Calculated c/a ratio and band gap of crystals of two elements

The values below are calculated, not measured. They give the c/a ratio and band gap of 10 crystals of two elements, from PBE+D3(BJ) runs in the unnamed code.

```
crystal	structure	c/a	band gap (eV)
TiTe2	CdI2 type	1.727	0.00
PtSe2	CdI2 type	1.277	0.00
ZrSe2	CdI2 type	1.615	0.00
GeS2	2H-MoS2 type	3.099	0.00
Ta2N	P-3m1	1.578	0.00
MoSe2	2H-MoS2 type	3.885	0.74
GaS	P6_3/mmc	4.303	1.56
MnF2	CdI2 type	1.286	1.70
GeI2	CdI2 type	1.624	1.91
PbI2	CdI2 type	1.530	2.19
```

For these crystals, the c/a ratio and the band gap do not seem to be related. The c/a ratio is largest for GaS (4.303) and smallest for PtSe2 (1.277).

Measured band gaps are usually larger than those from PBE+D3(BJ).